Calculated mean nearest-neighbour distance, elastic constant C44, elastic constant C11 and density of crystals with the rock-salt structure

This table contains 8 crystals with the rock-salt structure. Their mean nearest-neighbour distance, elastic constant C44, elastic constant C11 and density were not taken from experiment but calculated with MACE-MPA-0 in MACE.

<table>
<tr><th>crystal</th><th>mean nearest-neighbour distance (Å)</th><th>C44 (GPa)</th><th>C11 (GPa)</th><th>density (g/cm³)</th></tr>
<tr><td>ZnO</td><td>2.1672</td><td>88</td><td>241.7</td><td>6.6</td></tr>
<tr><td>TiSi</td><td>2.5254</td><td>13</td><td>281.6</td><td>3.9</td></tr>
<tr><td>GaP</td><td>2.5624</td><td>41</td><td>204.8</td><td>5.0</td></tr>
<tr><td>AlSe</td><td>2.7277</td><td>17</td><td>120.3</td><td>4.3</td></tr>
<tr><td>InAs</td><td>2.8600</td><td>19</td><td>123.1</td><td>6.7</td></tr>
<tr><td>InSe</td><td>2.9805</td><td>12</td><td>69.1</td><td>6.1</td></tr>
<tr><td>GeTe</td><td>3.0044</td><td>18</td><td>143.2</td><td>6.1</td></tr>
<tr><td>CdTe</td><td>3.0721</td><td>17</td><td>75.1</td><td>6.9</td></tr>
</table>

For most crystals in the table, a higher elastic constant C11 is accompanied by a smaller mean nearest-neighbour distance. One deviation is found for GeTe and AlSe. The elastic constant C11 is 143.2 GPa for GeTe and 120.3 GPa for AlSe, while the mean nearest-neighbour distance is 3.0044 Å and 2.7277 Å, so the mean nearest-neighbour distance of GeTe is larger despite its higher elastic constant C11. The elastic constant C11 ranges from 69.1 GPa for InSe to 281.6 GPa for TiSi.